For 8 crystals that contain antimony, the effective hole mass, elastic constant C12, elastic constant C44 and elastic constant C11 were calculated with PBE+D3(BJ), using VASP, and the results are collected in the table.

| crystal | hole mass (mₑ) | C12 (GPa) | C44 (GPa) | C11 (GPa) |
|---|---|---|---|---|
| Al3SbAs2 (I-4m2) | 0.2 | 26.96 | 46.01 | 121.11 |
| BiSbI6 (P312) | 0.9 | 8.06 | 4.23 | 25.96 |
| GaSbI3Cl3 (P3) | 1.0 | 10.06 | 2.60 | 29.99 |
| BiSbBr6 (R3) | 6.1 | 9.79 | 4.88 | 23.54 |
| AlSb (wurtzite) | 0.2 | 38.10 | 22.56 | 96.46 |
| BiSbI3Cl3 (P3) | 1.6 | 9.21 | 3.20 | 26.77 |
| BiSbI6 (R3) | 1.4 | 7.78 | 6.04 | 25.25 |
| InSbSe3 (R3m) | 0.4 | 35.52 | 12.57 | 83.55 |

Crystals with a larger effective hole mass tend to have a lower elastic constant C11. GaSbI3Cl3 and BiSbI6 (P312) go against this tendency: GaSbI3Cl3 has the larger effective hole mass (1.0 mₑ against 0.9 mₑ), yet its elastic constant C11 is higher, 29.99 GPa against 25.96 GPa. The 4 crystals that contain bismuth have a mean effective hole mass of 2.5 mₑ, the others one of 0.5 mₑ.